Point defects in crystals that contain nitrogen: distance to the site's neighbours, change in volume per atom and density of states near the Fermi level

What follows is a table of distance to the site's neighbours, change in volume per atom and density of states near the Fermi level for 10 point defects in crystals that contain nitrogen, computed with PBE in the unnamed plane-wave code.

<table>
<tr><th>crystal</th><th>crystal structure</th><th>defect</th><th>mean distance to neighbours (Å)</th><th>change in volume (%)</th><th>DOS within 0.4 eV of the Fermi level (states/eV per atom)</th></tr>
<tr><td>Zr3Hf2N5</td><td>R-3m</td><td>C-doped, cell of 30 atoms</td><td>2.2679</td><td>0.532</td><td>0.315</td></tr>
<tr><td>Zr2Hf2N3</td><td>R3m</td><td>Nb-doped, cell of 28 atoms</td><td>2.2641</td><td>-0.438</td><td>0.474</td></tr>
<tr><td>TaW2Mo2N5</td><td>P-6m2</td><td>V-doped, cell of 40 atoms</td><td>2.1595</td><td>-0.785</td><td>0.502</td></tr>
<tr><td>ZrHf5TiN7</td><td>R3m</td><td>6.67% Bi</td><td>2.4569</td><td>2.420</td><td>0.329</td></tr>
<tr><td>ZrTiInN</td><td>P-6m2</td><td>Pb-doped, cell of 32 atoms</td><td>3.1105</td><td>0.430</td><td>0.555</td></tr>
<tr><td>ZrHfN2</td><td>P-1</td><td>Cl-doped, cell of 32 atoms</td><td>2.5473</td><td>3.192</td><td>0.335</td></tr>
<tr><td>WMoN2</td><td>P6_3/mmc</td><td>S-doped, cell of 32 atoms</td><td>2.3258</td><td>2.831</td><td>0.456</td></tr>
<tr><td>Hf3TiN4</td><td>C2/m</td><td>Mo-doped, +1.5% biaxial strain in the (010) plane, cell of 32 atoms</td><td>2.2892</td><td>-0.420</td><td>0.385</td></tr>
<tr><td>HfN</td><td>rock salt</td><td>6.25% S</td><td>2.4693</td><td>3.099</td><td>0.309</td></tr>
<tr><td>ZrHfCN</td><td>R3m</td><td>W-doped, cell of 28 atoms</td><td>2.2702</td><td>-1.159</td><td>0.236</td></tr>
</table>

In general, a larger distance to the site's neighbours comes with a larger change in volume per atom in this table. Not every crystal follows the trend. For Pb-doped ZrTiInN the distance to the site's neighbours is 3.1105 Å, larger than the 2.3258 Å of S-doped WMoN2, and still its change in volume per atom (0.430 %) is smaller than that of S-doped WMoN2 (2.831 %). Take S-doped WMoN2 and Mo-doped Hf3TiN4: almost equal in distance to the site's neighbours, at 2.3258 Å and 2.2892 Å, but clearly apart in change in volume per atom, at 2.831 % and -0.420 %.